Calculated Poisson's ratio and elastic constant C11 of crystals that contain phosphorus

Calculated Poisson's ratio and elastic constant C11 for 8 crystals that contain phosphorus are given in the table. The calculations used PBEsol as implemented in VASP.

| crystal | structure | Poisson's ratio | C11 (GPa) |
|---|---|---|---|
| Au3PS3 | R3c | 0.40 | 46.49 |
| NaLi2P | Heusler | 0.20 | 73.84 |
| In4SbAs2P | P-42m | 0.30 | 76.10 |
| SrLiP | P6_3/mmc | 0.18 | 109.70 |
| Ca3Ag3BiP2 | P-6 | 0.26 | 114.42 |
| Li3PO4 | I-42m | 0.26 | 122.00 |
| AlIn3P4 | P-4m2 | 0.29 | 126.38 |
| MoP | I4_1md | 0.28 | 406.35 |

The highest elastic constant C11 in the table belongs to MoP (406.35 GPa), and the lowest to Au3PS3 (46.49 GPa). Comparing the elastic constant C11 with the Poisson's ratio across the table, no consistent relation emerges.